Density and volume per atom of elemental crystals

Each row of the table is one of 8 elemental crystals, and the columns give the density and volume per atom. These values were obtained by calculation with PBE in SIESTA 5.4.2. Calculations with PBE usually give volumes slightly above the measured ones, which leads to densities slightly below them.

```
crystal	density (g/cm³)	volume per atom (Å³)
Te (P3_121)	5.6	37.7
I (Fmmm)	5.8	36.1
Si (diamond)	2.1	21.9
Hf (C2/m)	14.5	20.4
Ge (hcp)	6.0	20.2
Nb (C2/m)	8.4	18.3
Ge (P6/mmm)	6.7	18.0
Pt (fcc)	20.4	15.9
```

For density, the table runs from 2.1 g/cm³ for Si up to 20.4 g/cm³ for Pt. There is a tendency here, though not a strict law. A larger volume per atom generally goes with a lower density. Hf and Ge (P6/mmm) run against this tendency. Hf has the larger volume per atom of the two (20.4 Å³ and 18.0 Å³), while its density is higher (14.5 g/cm³ and 6.7 g/cm³). The atoms of Hf are heavier on average than those of Ge (P6/mmm), at 178 u against 73 u. That is why Hf is denser, even though it has the larger volume per atom. Even with nearly equal volume per atom, at 20.4 Å³ for Hf and 20.2 Å³ for Ge (hcp), the two crystals differ clearly in density, which is 14.5 g/cm³ and 6.0 g/cm³.